# Results for crystals that contain ruthenium: product of resistivity and mean free path, density and c-axis Drude plasma energy

For 19 crystals that contain ruthenium, the product of resistivity and mean free path, density and c-axis Drude plasma energy were calculated with PBE, using VASP 6.6.1, and are collected in the table below.

```
crystal            resistivity × mean free path (×10⁻¹⁶ Ω m²)  density (g/cm³)  c-axis Drude plasma energy (eV)
Sc3Cu2Ru (P-3m1)                                        10.43            5.890                              5.0
Al3Ni2Ru (P-3m1)                                        10.80            6.556                              5.0
Al3Ru2 (I4/mmm)                                         17.11            6.807                              2.9
Al3NiRhRu (P4mm)                                        16.73            7.265                              3.8
LaRu2Si2 (I4/mmm)                                       16.17            7.349                              5.4
Ru2Ge3 (P-3m1)                                          13.69            8.669                              2.6
TiTaAlRu (P4mm)                                          9.29            9.189                              2.6
BaRu2Bi2 (I4/mmm)                                       38.43            9.467                              2.6
Co2NiRu (P4/mmm)                                         6.04            9.872                              5.5
NbCo2Ru (P4/mmm)                                         6.81           10.007                              5.6
NiRu (P4/nmm)                                            4.60           10.664                              5.9
NiRu2Mo (P-6m2)                                          5.93           10.791                              5.1
TiCuRuW (P4mm)                                          17.00           11.257                              2.4
TiNiRuW (P4mm)                                           9.61           11.338                              3.6
RhRu (P-3m1)                                             5.06           12.164                              6.2
TaCoPtRu (P4mm)                                          9.65           15.271                              3.6
IrRu (P-6m2)                                             5.03           17.201                              7.3
IrRu (P-3m1)                                             5.26           17.204                              6.9
RuRe5 (P-62m)                                            7.10           19.398                              6.9
```

The largest product of resistivity and mean free path belongs to BaRu2Bi2, at 38.43 ×10⁻¹⁶ Ω m². The smallest product of resistivity and mean free path belongs to NiRu, at 4.60 ×10⁻¹⁶ Ω m². The product of resistivity and mean free path mostly runs against the c-axis Drude plasma energy: crystals with a higher c-axis Drude plasma energy generally show a smaller product of resistivity and mean free path.

Compare LaRu2Si2 with TiTaAlRu: the c-axis Drude plasma energy is higher for LaRu2Si2 (5.4 eV) than for TiTaAlRu (2.6 eV), while the product of resistivity and mean free path of LaRu2Si2 (16.17 ×10⁻¹⁶ Ω m²) is larger than that of TiTaAlRu (9.29 ×10⁻¹⁶ Ω m²). This is an exception to the tendency. Another case is Al3Ni2Ru against TiNiRuW. With 5.0 eV, Al3Ni2Ru has a higher c-axis Drude plasma energy than TiNiRuW, which has 3.6 eV. Even so, the product of resistivity and mean free path of Al3Ni2Ru, 10.80 ×10⁻¹⁶ Ω m², is larger than that of TiNiRuW, 9.61 ×10⁻¹⁶ Ω m². Measured volumes are usually a little smaller than those from PBE, and measured densities correspondingly a little higher.